The density and mean nearest-neighbour distance given below for 13 crystals of four elements were obtained from SevenNet-0 calculations performed with SevenNet. Unlike the other columns, the mean atomic mass is obtained from the formula alone and not from the calculations.

\begin{tabular}{lrrrr}
\hline
crystal & structure & density (g/cm³) & mean nearest-neighbour distance (Å) & mean atomic mass (u) \\
\hline
LiAlSi2O6 & C2/c & 3.07 & 1.6959 & 18.6 \\
Zn4SiGeO8 & P3m1 & 5.09 & 1.8336 & 35.0 \\
Li2NbVO6 & Amm2 & 3.05 & 1.8484 & 25.4 \\
Ca3SbPO8 & R3m & 3.78 & 1.8524 & 30.8 \\
KTiSn2O6 & Amm2 & 3.52 & 2.0167 & 42.0 \\
Mg2ZrHfO6 & I4/m & 5.41 & 2.1160 & 41.4 \\
LaHfNO2 & Pmma & 8.48 & 2.1551 & 72.7 \\
Ba2TiSnO6 & Fm-3m & 6.43 & 2.1941 & 53.7 \\
ZrHfNi6B & P4mm & 9.37 & 2.3061 & 70.3 \\
Al4SbAsP2 & P-42m & 3.27 & 2.4371 & 45.8 \\
La3YTe4O4 & C2 & 6.42 & 2.5636 & 90.0 \\
HfNbW2Mo4 & P4/mmm & 12.64 & 2.7876 & 127.9 \\
Sc2Nb2AgAu & Cm & 8.25 & 2.9334 & 96.8 \\
\hline
\end{tabular}

Across the table, the density is highest for HfNbW2Mo4 (12.64 g/cm³) and lowest for Li2NbVO6 (3.05 g/cm³). In most cases, a crystal whose mean atomic mass is higher also has a density that is higher. Al4SbAsP2 and Zn4SiGeO8 depart from this trend: Al4SbAsP2 has the higher mean atomic mass (45.8 u against 35.0 u), yet its density is lower (3.27 g/cm³ against 5.09 g/cm³). The volume per atom is 23.28 Å³ for Al4SbAsP2 and 11.42 Å³ for Zn4SiGeO8. This difference outweighs the heavier atoms of Al4SbAsP2, which is why Al4SbAsP2 is the less dense crystal, density being the ratio of mean atomic mass to volume per atom. The mean density is 8.97 g/cm³ for the 4 crystals that contain hafnium and 4.76 g/cm³ for those that do not. Calculations of this kind do not show whether all of these crystals can be made, and some of them exist only on paper.